## Maximum atomic spin moment and change in volume per atom computed for point defects in crystals that contain silicon

Values of maximum atomic spin moment and change in volume per atom for 10 point defects in crystals that contain silicon follow. They were calculated with PBE in VASP.

```
crystal	crystal structure	defect	max. spin moment of an atom (μB)	change in volume (%)
SnSiO4	Cmmm	Ag-doped, cell of 24 atoms	0.26	5.45
Si2PbN4	I-42d	Al-doped, cell of 28 atoms	0.06	-3.74
MgSiN2	Pna2_1	12.5% O	0.22	3.52
SiCO4	C222_1	6.25% N	0.55	0.64
Ca2SiCO6	R32	12.5% Na	0.10	1.49
Si5Ge3Sn2	R3m	6.67% Mn	3.34	0.10
Mg2SiSnN4	C2	Al-doped, cell of 32 atoms	0.13	-2.00
SiO2	C222_1	25% Ga	0.27	7.64
AlCo2Si2	P-3m1	Fe-doped, cell of 30 atoms	2.64	-0.23
Co2Si	Pnma	Al-doped, cell of 24 atoms	0.58	0.85
```

- At 7.64 %, the change in volume per atom of SiO2 with 25% Ga is the largest change in volume per atom in the table. At -3.74 %, that of Al-doped Si2PbN4 is the smallest change in volume per atom.
- The change in volume per atom does not follow the maximum atomic spin moment in any clear way here.
- Mean change in volume per atom: 3.81 % for the 4 crystals that contain oxygen, -0.25 % for the rest.